**Crystals of space group R-3c, heat capacity at 300 K, maximum zone-centre phonon frequency without LO shift and shear modulus**

The heat capacity at 300 K, maximum zone-centre phonon frequency without LO shift and shear modulus in this table come from PBEsol calculations in VASP and cover 12 crystals of space group R-3c.

| crystal | isobaric heat capacity at 300 K (J/(K·mol of atoms)) | max. phonon at Γ, no LO shift (cm⁻¹) | shear modulus (GPa) |
|---|---|---|---|
| ScBO3 | 16.0 | 1215.97 | 80.7 |
| LuBO3 | 16.5 | 1229.67 | 66.1 |
| AlF3 | 19.0 | 693.71 | 62.5 |
| Al2Se3 | 23.2 | 360.18 | 41.6 |
| La2O3 | 21.9 | 509.41 | 41.6 |
| CdCO3 | 16.4 | 1388.97 | 35.0 |
| AlCl3 | 23.0 | 365.63 | 34.4 |
| Ga2S3 | 23.0 | 362.29 | 31.5 |
| IrF3 | 20.1 | 571.90 | 29.2 |
| InF3 | 21.7 | 581.78 | 20.5 |
| Ga2Se3 | 24.4 | 221.92 | 19.1 |
| NaNO3 | 17.4 | 1411.92 | 13.8 |

Maximum zone-centre phonon frequency without LO shift ranges from 221.92 cm⁻¹ for Ga2Se3 up to 1411.92 cm⁻¹ for NaNO3. I see a general tendency for a higher maximum zone-centre phonon frequency without LO shift to go with a lower heat capacity at 300 K. One case against the trend: for NaNO3 the maximum zone-centre phonon frequency without LO shift is 1411.92 cm⁻¹ and the heat capacity at 300 K is 17.4 J/(K·mol of atoms), for ScBO3 the maximum zone-centre phonon frequency without LO shift is 1215.97 cm⁻¹ and the heat capacity at 300 K is 16.0 J/(K·mol of atoms). The higher maximum zone-centre phonon frequency without LO shift here comes with the higher heat capacity at 300 K. For the crystals that contain oxygen, 5 in all, the maximum zone-centre phonon frequency without LO shift averages 1151.19 cm⁻¹. For the remaining ones it averages 451.06 cm⁻¹.